The table lists the heat capacity at 300 K and bulk modulus of 11 crystals that contain oxygen, all calculated with PBEsol in VASP. Calculations like these do not establish that every crystal here can be made. Several exist only on paper.

| crystal | structure | isobaric heat capacity at 300 K (J/(K·mol of atoms)) | bulk modulus (GPa) |
|---|---|---|---|
| OsO2 | rutile | 18 | 314.4 |
| Lu2VAsO8 | I-4m2 | 19 | 146.1 |
| HfSn3O8 | Immm | 19 | 199.4 |
| LiTaO3 | R3c | 19 | 131.6 |
| LiNbO3 | R-3 | 20 | 88.7 |
| Ba2NbAlO6 | Fm-3m | 20 | 173.7 |
| GaAuO2 | P6_3/mmc | 20 | 174.9 |
| MgZn3O4 | Pm-3m | 21 | 180.4 |
| SrCu2O2 | I4_1/amd | 22 | 83.5 |
| LuBi2ClO4 | P4/mmm | 22 | 80.7 |
| Na2O | antifluorite | 23 | 48.6 |

A higher bulk modulus usually goes with a lower heat capacity at 300 K, although the trend is not strict. One exception involves MgZn3O4 and LiTaO3. Although MgZn3O4 has the higher bulk modulus, with 180.4 GPa against 131.6 GPa, its heat capacity at 300 K of 21 J/(K·mol of atoms) is higher than that of LiTaO3, 19 J/(K·mol of atoms). The bulk modulus ranges from 48.6 GPa for Na2O to 314.4 GPa for OsO2.